We calculated band gap and formation energy for 7 crystals of space group Ima2 that contain chlorine. The method was PBEsol. The program was GPAW 26.7.0. The results are listed below. Mean atomic masses were not calculated by the method. They are taken from the formula.

| crystal | mean atomic mass (u) | band gap (eV) | formation energy (eV/atom) |
|---|---|---|---|
| TlHClF | 64.96 | 2.643 | -1.278 |
| KHClF | 23.64 | 5.179 | -1.828 |
| TaPbP2Cl | 97.11 | 0.000 | -0.329 |
| CsHClF | 47.09 | 5.166 | -1.863 |
| SrTaP2Cl | 73.19 | 0.000 | -0.974 |
| RbHClF | 35.23 | 5.068 | -1.836 |
| TaGeP2Cl | 70.20 | 0.000 | -0.209 |

The series KHClF 5.179 eV, RbHClF 5.068 eV, CsHClF 5.166 eV replaces one element by the next one down its group. The band gap does not follow a single direction. The band gaps mostly run against the mean atomic masses. A crystal with a higher mean atomic mass usually has a smaller band gap. Compare CsHClF with RbHClF. The mean atomic mass of CsHClF, 47.09 u, is higher than the 35.23 u of RbHClF. The band gap of CsHClF, 5.166 eV, is larger than the 5.068 eV of RbHClF. This goes against the tendency. The 3 crystals that contain tantalum have a mean band gap of 0.000 eV. The others have a mean of 4.514 eV. Band gaps calculated with PBEsol are usually smaller than measured ones.